## Crystals of three elements: density and mean nearest-neighbour distance

The table collects revPBE+D3(BJ) results from CP2K for the density and mean nearest-neighbour distance of 15 crystals of three elements. Unlike the other columns, the mean atomic mass comes directly from the formula rather than from the calculations.

| crystal | density (g/cm³) | mean atomic mass (u) | mean nearest-neighbour distance (Å) |
|---|---|---|---|
| Al2PN (R3m) | 2.841 | 24.74 | 2.007 |
| GaB3P4 (P-43m) | 3.571 | 28.26 | 2.023 |
| AlGaO3 (R3c) | 5.243 | 28.94 | 1.885 |
| Al3GaP4 (P-43m) | 2.879 | 34.32 | 2.341 |
| K3BrCl2 (P-6m2) | 2.230 | 44.68 | 3.203 |
| GeSn3O8 (C222) | 5.783 | 46.40 | 1.992 |
| LiGaSe2 (R3m) | 4.384 | 58.65 | 2.371 |
| MgGeAs2 (I-42d) | 4.240 | 61.69 | 2.469 |
| AuIO4 (I-42m) | 6.385 | 64.64 | 2.005 |
| AlGa2As3 (Imm2) | 4.815 | 65.20 | 2.438 |
| Ga3InAs4 (P-43m) | 5.408 | 77.96 | 2.481 |
| AlIn2As3 (P3m1) | 5.111 | 80.23 | 2.529 |
| SrCaTe2 (P4/mmm) | 4.790 | 95.72 | 3.213 |
| Cd4Te3Se (P-43m) | 5.795 | 113.93 | 2.720 |
| HgZnTe2 (P-4m2) | 6.931 | 130.29 | 2.687 |

With 3.213 Å, SrCaTe2 tops the table in mean nearest-neighbour distance, and AlGaO3 comes last with 1.885 Å. Crystals with a larger mean nearest-neighbour distance tend to have a higher mean atomic mass as well, although the trend is not strict. K3BrCl2 departs from this trend: its mean nearest-neighbour distance is larger than that of AlGa2As3 (3.203 Å against 2.438 Å), yet its mean atomic mass is lower (44.68 u against 65.20 u). Although the mean nearest-neighbour distance of K3BrCl2 (3.203 Å) is close to that of SrCaTe2 (3.213 Å), the two differ clearly in mean atomic mass, with 44.68 u and 95.72 u.